The band gaps in the following table are calculated values. They were obtained with LDA in VASP for 11 crystals that contain indium. Note the two steps: the structures were relaxed with PBE, and the properties were calculated afterwards with a different method. Unlike the other columns, the mean atomic mass comes straight from the formula and not from the calculations.

```
crystal	mean atomic mass (u)	band gap (eV)
Ga2InSb3 (P3m1)	103	0.00
Ga2In3 (C2/m)	97	0.00
Zn6InBi (R-3m)	90	0.00
Al2InSb3 (P3m1)	89	0.34
InNi2Sb (P2_1)	88	0.00
GaIn5N6 (Pmm2)	61	0.00
ScInCdO4 (R3m)	48	1.13
GaInO3 (R-3)	47	1.41
Sc3AlIn2N6 (C2/m)	40	1.49
ScInSiGeO7 (P1)	34	3.01
ScInSi2O7 (C2)	30	3.33
```

As a tendency, a crystal with a higher mean atomic mass has a smaller band gap. One exception is Al2InSb3, whose mean atomic mass of 89 u is higher than the 61 u of GaIn5N6, whilst its band gap, 0.34 eV, is larger than 0.00 eV. The 4 crystals that contain scandium have a mean band gap of 2.24 eV, the others one of 0.25 eV.